## Calculated densities of states near the Fermi level for crystals that contain nitrogen

The table holds calculated densities of states near the Fermi level. It covers 7 crystals that contain nitrogen. The calculations used r2SCAN in VASP 6.6.1. The atomic positions and cells were relaxed with PBE before this step. The mass column needs no calculation. The formula fixes it.

| crystal | DOS within 0.2 eV of the Fermi level (states/eV per atom) | mean atomic mass (u) |
|---|---|---|
| TiCrN (Cmmm) | 0.842 | 38.0 |
| HfTi3NbN5 (R3m) | 0.397 | 48.5 |
| Hf2MoCN2 (Imm2) | 0.363 | 82.2 |
| Hf2TiNb2N5 (I4mm) | 0.358 | 66.1 |
| HfMoN2 (Imm2) | 0.350 | 75.6 |
| ZrHf3CN3 (R3m) | 0.279 | 85.1 |
| In3SbAsN (P3m1) | 0.171 | 92.5 |

- The density of states near the Fermi level ranges from 0.171 states/eV per atom for In3SbAsN to 0.842 states/eV per atom for TiCrN.
- In most cases a higher mean atomic mass goes with a lower density of states near the Fermi level. This is a tendency, not a law.
- An exception: Hf2MoCN2 has a higher mean atomic mass than Hf2TiNb2N5 (82.2 u against 66.1 u). Its density of states near the Fermi level is higher all the same (0.363 states/eV per atom against 0.358 states/eV per atom).
- Split the table. The 3 crystals that contain titanium average 0.532 states/eV per atom in density of states near the Fermi level. The others average 0.291 states/eV per atom.